The table below lists effective electron mass and band gap for 10 crystals that contain lithium. These are calculated values, obtained with TPSS using VASP. All structures used here come from an earlier relaxation with PBEsol. The mean atomic mass is listed for reference. It is fixed by the formula rather than computed.

```
crystal    structure  electron mass (mₑ)  mean atomic mass (u)  band gap (eV)
Li3SbO4       Pmn2_1                0.53                  25.8          2.936
NaLiS2          P3m1                0.48                  23.5          1.278
Li2TaNbO6        R-3                0.62                  38.4          2.967
LiClO3        P2_1/m                3.60                  18.1          5.310
Li3BiO4       Pmn2_1                0.51                  36.7          1.514
Li2TaSbO6         R3                0.70                  41.3          3.299
Li2TaPO6          R3                1.37                  32.2          3.841
KLiTa2O6         R32                0.48                  50.4          2.649
NaLiS2         P-6m2                0.58                  23.5          1.380
Li2NbBiO6        R-3                0.68                  41.2          1.597
```

- On the whole, the effective electron mass rises along with the band gap: where the band gap is larger, the effective electron mass is usually larger too.
- The trend does not hold everywhere. KLiTa2O6 has a larger band gap than NaLiS2 (P-6m2) (2.649 eV vs. 1.380 eV), and still its effective electron mass (0.48 mₑ) is smaller than that of NaLiS2 (P-6m2) (0.58 mₑ).
- Likewise, Li3SbO4 has a larger band gap than Li2NbBiO6 (2.936 eV and 1.597 eV), while the effective electron mass of Li3SbO4, 0.53 mₑ, is smaller than the 0.68 mₑ found for Li2NbBiO6.